The table lists the density of states near the Fermi level and net spin moment per atom of 10 crystals of two elements, which I calculated with HSE06 in VASP 6.6.1. The geometries used here had been relaxed with PBEsol in advance.

```
crystal,DOS within 0.2 eV of the Fermi level (states/eV per atom),net moment per atom (μB)
GdZn (CsCl type),0.45,3.87
CoPt3 (Cu3Au type),0.44,0.79
YCo2 (cubic Laves),0.37,0.63
MnCd2 (P4/mmm),0.37,1.33
MnGe (P2_13),0.36,1.35
FePt (P4/mmm),0.36,1.81
FeCo3 (Cu3Au type),0.35,2.12
Fe3N (P-6m2),0.33,1.71
FeCu (P4/mmm),0.29,1.51
AlCo3 (Cu3Au type),0.25,1.13
```

I find no clear link between the net spin moment per atom and the density of states near the Fermi level in this set. At the top of the range in net spin moment per atom is GdZn with 3.87 μB, at the bottom YCo2 with 0.63 μB.